In the table, calculated values of the elastic constant C44, Debye temperature and Poisson's ratio are given for 9 crystals of space group I-42m that contain oxygen. The calculations were performed with MACE 0.3.16 at the MACE-MPA-0 level.

| crystal | C44 (GPa) | elastic Debye temperature (K) | Poisson's ratio |
|---|---|---|---|
| ZnBe3O4 | 143.82 | 831.99 | 0.26 |
| MgBe3O4 | 134.11 | 939.64 | 0.27 |
| Be3CdO4 | 107.14 | 649.93 | 0.30 |
| Be3HgO4 | 84.68 | 512.77 | 0.30 |
| Zn2AgBO4 | 68.08 | 435.34 | 0.35 |
| Zn3CdO4 | 52.91 | 339.37 | 0.37 |
| CaZn3O4 | 44.41 | 351.85 | 0.38 |
| Zr2GeSnO8 | 40.86 | 491.31 | 0.35 |
| Cs3NbO8 | 11.38 | 208.69 | 0.33 |

The highest elastic constant C44 in the table is found for ZnBe3O4 (143.82 GPa), and the lowest for Cs3NbO8 (11.38 GPa). A tendency is observed for the elastic constant C44 to be higher where the Debye temperature is higher. Not every pair fits. For Zr2GeSnO8 the Debye temperature is 491.31 K and the elastic constant C44 is 40.86 GPa. For Zn3CdO4 they are 339.37 K and 52.91 GPa. The elastic constant C44 of Zr2GeSnO8 is lower, although its Debye temperature is higher. A mean elastic constant C44 of 117.44 GPa is obtained for the 4 crystals that contain beryllium, compared with 43.53 GPa for the rest.